Calculations with rSCAN in GPAW gave minimum direct gaps for 17 crystals of four elements, as tabulated below. The calculations used structures previously relaxed with rev-vdW-DF2. Mean atomic mass is taken from the formula and is not an output of the calculations.

```json
[
  {"crystal": "Pb4Te2SeS", "structure": "Pm", "minimum direct gap (eV)": 0.62, "mean atomic mass (u)": 149.38},
  {"crystal": "W3MoTe4Se4", "structure": "P3m1", "minimum direct gap (eV)": 0.63, "mean atomic mass (u)": 122.81},
  {"crystal": "GeBi3SbSe7", "structure": "P3m1", "minimum direct gap (eV)": 0.37, "mean atomic mass (u)": 114.51},
  {"crystal": "Ge2Sn2Te3Se", "structure": "Pm", "minimum direct gap (eV)": 0.54, "mean atomic mass (u)": 105.56},
  {"crystal": "ScGe2SbTe5", "structure": "P3m1", "minimum direct gap (eV)": 0.35, "mean atomic mass (u)": 105.55},
  {"crystal": "W3MoSe6S2", "structure": "P3m1", "minimum direct gap (eV)": 0.63, "mean atomic mass (u)": 98.78},
  {"crystal": "ZrHfSnSe6", "structure": "P3m1", "minimum direct gap (eV)": 1.22, "mean atomic mass (u)": 95.81},
  {"crystal": "ScGe2SbSe5", "structure": "P3m1", "minimum direct gap (eV)": 0.76, "mean atomic mass (u)": 78.54},
  {"crystal": "Ge3SnSe3S", "structure": "Pm", "minimum direct gap (eV)": 1.07, "mean atomic mass (u)": 75.70},
  {"crystal": "ZnSnSeS", "structure": "R3m", "minimum direct gap (eV)": 1.29, "mean atomic mass (u)": 73.78},
  {"crystal": "Ge6Sn2Se5S3", "structure": "Pm", "minimum direct gap (eV)": 1.01, "mean atomic mass (u)": 72.76},
  {"crystal": "CdGeSn2O4", "structure": "Cm", "minimum direct gap (eV)": 0.78, "mean atomic mass (u)": 60.81},
  {"crystal": "GaInBN3", "structure": "Cmcm", "minimum direct gap (eV)": 1.02, "mean atomic mass (u)": 39.56},
  {"crystal": "YGaBN3", "structure": "Cmcm", "minimum direct gap (eV)": 0.90, "mean atomic mass (u)": 35.24},
  {"crystal": "GaB3As2N2", "structure": "Pmm2", "minimum direct gap (eV)": 1.19, "mean atomic mass (u)": 35.00},
  {"crystal": "AlB3As2N2", "structure": "Pmm2", "minimum direct gap (eV)": 1.15, "mean atomic mass (u)": 29.66},
  {"crystal": "AlGaBN3", "structure": "Cmcm", "minimum direct gap (eV)": 2.85, "mean atomic mass (u)": 24.92}
]
```

Minimum direct gap is largest for AlGaBN3 (2.85 eV) and smallest for ScGe2SbTe5 (0.35 eV). Mean atomic mass and minimum direct gap tend to move in opposite directions: where mean atomic mass is higher, minimum direct gap is usually smaller. Compare ZrHfSnSe6 and YGaBN3: ZrHfSnSe6 has the higher mean atomic mass (95.81 u, 35.24 u), yet its minimum direct gap of 1.22 eV is larger than that of YGaBN3, 0.90 eV. The 4 entries that contain gallium have an average minimum direct gap of 1.49 eV, compared with 0.80 eV for all other entries.